Band gap and formation energy of crystals of space group Pmn2_1 that contain sulfur

The table lists band gap and formation energy for 11 crystals of space group Pmn2_1 that contain sulfur. All values were calculated at the PBEsol level with the unnamed plane-wave code.

```
crystal    band gap (eV)  formation energy (eV/atom)
FeRuCS             0.000                       0.192
MnCoCS             0.000                      -0.075
GaCuS2             0.000                      -0.260
Cu2BiSbS4          0.543                      -0.313
ZnAu2SiS4          1.317                      -0.367
In2SeS             0.597                      -0.501
ZnAg2SiS4          1.326                      -0.509
ZnCu2SiS4          1.355                      -0.600
TiZnCu2S4          0.873                      -0.771
Li3PS4             2.679                      -0.964
Zr2SO3             0.910                      -2.849
```

For ZnCu2SiS4 1.355 eV, ZnAg2SiS4 1.326 eV, ZnAu2SiS4 1.317 eV, where only one element changes down its group, each step lowers band gap. A higher formation energy mostly goes with a smaller band gap.

One exception: formation energy is -0.600 eV/atom for ZnCu2SiS4 and -2.849 eV/atom for Zr2SO3, while band gap is 1.355 eV for ZnCu2SiS4 and 0.910 eV for Zr2SO3, so the band gap of ZnCu2SiS4 is larger despite its higher formation energy. A further exception is ZnAu2SiS4, which has the higher formation energy (-0.367 eV/atom against -0.771 eV/atom for TiZnCu2S4), yet its band gap is larger than that of TiZnCu2S4 (1.317 eV against 0.873 eV).